The table holds calculated density, formation energy and mean nearest-neighbour distance for 9 crystals that contain hafnium. All runs used PBEsol in VASP 6.6.1.

```
crystal      structure  density (g/cm³)  formation energy (eV/atom)  mean nearest-neighbour distance (Å)
HfTa2NbC4          R3m            12.57                       -0.77                                 2.23
HfNi4P2       P4_2/mnm             9.58                       -0.87                                 2.29
HfWS4             Cmmm             6.80                       -0.88                                 2.40
HfTiTaNbN4        P2/m            11.06                       -1.57                                 2.17
Hf2Ti2VN5       I4/mmm             9.44                       -1.77                                 2.07
ZrHf2TiN4         Cmmm            10.44                       -1.95                                 2.20
HfSi3PbO9        P-6c2             5.34                       -2.83                                 1.73
Hf2SiGeO8         C2/m             7.72                       -2.85                                 1.87
Sr4HfNb3O12        P-1             6.38                       -3.09                                 2.13
```

For formation energy, the range runs from -3.09 eV/atom for Sr4HfNb3O12 up to -0.77 eV/atom for HfTa2NbC4. Crystals with a higher formation energy mostly have a larger mean nearest-neighbour distance as well, though not in every case.

HfTa2NbC4 and HfWS4 do not fit the tendency. With -0.77 eV/atom against -0.88 eV/atom, HfTa2NbC4 has the higher formation energy, while its mean nearest-neighbour distance of 2.23 Å is smaller than the 2.40 Å of HfWS4. Likewise, HfSi3PbO9 and Sr4HfNb3O12 do not follow the pattern. The higher formation energy belongs to HfSi3PbO9 (-2.83 eV/atom vs. -3.09 eV/atom for Sr4HfNb3O12), while the mean nearest-neighbour distance of HfSi3PbO9, 1.73 Å, is smaller than that of Sr4HfNb3O12, 2.13 Å. The 3 crystals that contain oxygen have a mean formation energy of -2.92 eV/atom. The others average -1.30 eV/atom. Caveat: calculations of this kind say nothing about whether all of these crystals can be made, and some have only been described on paper.